Films with (100) faces, calculated band gap, ionisation energy and electron affinity

Calculated band gap, ionisation energy and electron affinity for 10 films with (100) faces. Method PW91, program Quantum ESPRESSO. Before the runs, all structures had been relaxed with PBEsol.

```
crystal,crystal structure,film,band gap (eV),ionisation energy (eV),electron affinity (eV)
GeO2(100),P4_32_12,10.0 Å,3.120,8.36,5.2
Zr5Ti5Se2O18(100),–,"10 Å, Se at the surface",2.133,6.93,4.8
Si2CN4(100),Aea2,13.8 Å,3.761,6.64,2.9
ZrTiO4(100),–,"10 Å, O at the surface",2.412,6.42,4.0
RbC2N3(100),Pbcm,8.6 Å,4.541,6.29,1.7
Al5As3P2(100),Imm2,7.9 Å,1.269,5.56,4.3
Bi2SeO2(100),I4/mmm,3.9 Å,1.568,4.98,3.4
Pb2SeS(100),P4/nmm,8.6 Å,1.033,4.53,3.5
RbAuS(100),Cmcm,16.5 Å,1.884,4.21,2.3
Cs2NF(100),–,"7 Å, Cs at the surface",0.699,4.12,3.4
```

Of all entries, RbC2N3(100) has the largest band gap and Cs2NF(100) the smallest (4.541 eV and 0.699 eV). In most rows a larger band gap goes with a higher ionisation energy. Counterexample: band gap of RbC2N3(100) is larger than that of Zr5Ti5Se2O18(100) (4.541 eV, 2.133 eV), yet the ionisation energy of RbC2N3(100) is lower (6.29 eV, 6.93 eV). Averaged over the 3 crystals that contain nitrogen, the band gap is 3.000 eV. Over the rest it is 1.917 eV.